In the table below, 15 sheets that contain bromine are listed together with their ionisation energy, band gap, electron affinity and mean nearest-neighbour distance, which were calculated with LDA using SIESTA.

```
crystal           form  ionisation energy (eV)  band gap (eV)  electron affinity (eV)  mean nearest-neighbour distance (Å)
MgBr2     single layer                    7.42           5.13                     2.3                               2.6541
MgIBr     single layer                    6.12           3.69                     2.4                               2.7504
Zn3CdBr8  single layer                    6.90           3.56                     3.3                               2.6008
LiBrO4    single layer                    8.38           3.07                     5.3                               1.7035
PbBrF     single layer                    7.17           2.85                     4.3                               2.7049
CuBr      single layer                    5.30           2.03                     3.3                               2.4641
HfBrN         2 layers                    6.22           1.81                     4.4                               2.3419
ZrBrN         2 layers                    6.32           1.67                     4.7                               2.3230
SnBrN     single layer                    6.38           1.44                     4.9                               2.3322
ZnGeBr6   single layer                    6.91           1.27                     5.6                               2.5115
MnBr2     single layer                    5.63           0.93                     4.7                               2.6254
MoTe4Br   single layer                    5.26           0.86                     4.4                               2.7770
Zn3NiBr8  single layer                    6.06           0.69                     5.4                               2.5248
CdNi2Br6  single layer                    5.99           0.58                     5.4                               2.5148
CrBrO     single layer                    4.95           0.31                     4.6                               2.1016
```

As a rule, the crystals with the larger band gap are also those with the higher ionisation energy. This does not hold for MgIBr and ZnGeBr6. The band gap of MgIBr is larger (3.69 eV against 1.27 eV), but its ionisation energy is lower (6.12 eV against 6.91 eV).

The tendency is also not followed by CuBr and SnBrN. For CuBr, the band gap (2.03 eV) is larger than for SnBrN (1.44 eV), but the ionisation energy (5.30 eV) is lower than for SnBrN (6.38 eV). Of the crystals listed, LiBrO4 has the highest ionisation energy, at 8.38 eV, and CrBrO the lowest, at 4.95 eV.